**Calculated formation energy and volume per atom for crystals of space group Cm**

The following data cover 7 crystals of space group Cm. For each, the table gives the formation energy and volume per atom, calculated with PBE in VASP.

```json
[
  {"crystal": "Hf2Ta3MoC6", "formation energy (eV/atom)": -0.6526, "volume per atom (Å³)": 11.5},
  {"crystal": "AlGa3As3N", "formation energy (eV/atom)": -0.2910, "volume per atom (Å³)": 19.9},
  {"crystal": "Ga5InP6", "formation energy (eV/atom)": -0.3677, "volume per atom (Å³)": 21.7},
  {"crystal": "MnZnCd2S4", "formation energy (eV/atom)": -0.6381, "volume per atom (Å³)": 23.5},
  {"crystal": "Si2Ge5Sn", "formation energy (eV/atom)": 0.0385, "volume per atom (Å³)": 24.2},
  {"crystal": "Al2Ga4Sb3P3", "formation energy (eV/atom)": -0.2569, "volume per atom (Å³)": 25.1},
  {"crystal": "GeSnSb4Se8", "formation energy (eV/atom)": -0.2180, "volume per atom (Å³)": 29.2}
]
```

Broadly, the volume per atom follows the formation energy: a higher formation energy mostly goes with a larger volume per atom. One exception is AlGa3As3N. Its formation energy is higher than that of MnZnCd2S4 (-0.2910 eV/atom against -0.6381 eV/atom), yet its volume per atom is smaller (19.9 Å³ against 23.5 Å³). The highest formation energy in the table belongs to Si2Ge5Sn (0.0385 eV/atom). The lowest formation energy belongs to Hf2Ta3MoC6 (-0.6526 eV/atom).